# Overview of shear modulus, bulk modulus and volume per atom for crystals that contain carbon

This page gives calculated shear modulus, bulk modulus and volume per atom for 7 crystals that contain carbon. The calculations were done in UPET at the PET-MAD-S 1.6 level. The mean atomic mass is simply derived from the formula, so it does not depend on the calculations.

| crystal | structure | mean atomic mass (u) | shear modulus (GPa) | bulk modulus (GPa) | volume per atom (Å³) |
|---|---|---|---|---|---|
| Ti2VCN2 | C2/m | 31 | 155.9 | 269.79 | 9.4 |
| TiTa2NbC4 | C2/m | 69 | 165.7 | 245.34 | 10.9 |
| SiGe4C7 | Cm | 34 | 60.6 | 121.43 | 12.1 |
| Hf3TaC4 | P4/mmm | 96 | 168.2 | 229.11 | 12.1 |
| Si2C | Imma | 23 | 81.3 | 147.59 | 12.3 |
| Ti5W3C4 | R3m | 70 | 61.4 | 197.53 | 12.7 |
| Ga2InAg3C3 | P-62m | 68 | 49.8 | 107.05 | 16.1 |

There is a rough trend that the bulk modulus is higher where the shear modulus is higher. The trend breaks for Hf3TaC4 and Ti2VCN2. Hf3TaC4 has a shear modulus of 168.2 GPa and Ti2VCN2 one of 155.9 GPa, yet the bulk modulus is 229.11 GPa for Hf3TaC4 and 269.79 GPa for Ti2VCN2, so lower for Hf3TaC4. With a shear modulus of 60.6 GPa for SiGe4C7 and 61.4 GPa for Ti5W3C4, the two are almost equal there, yet the bulk modulus is 121.43 GPa against 197.53 GPa.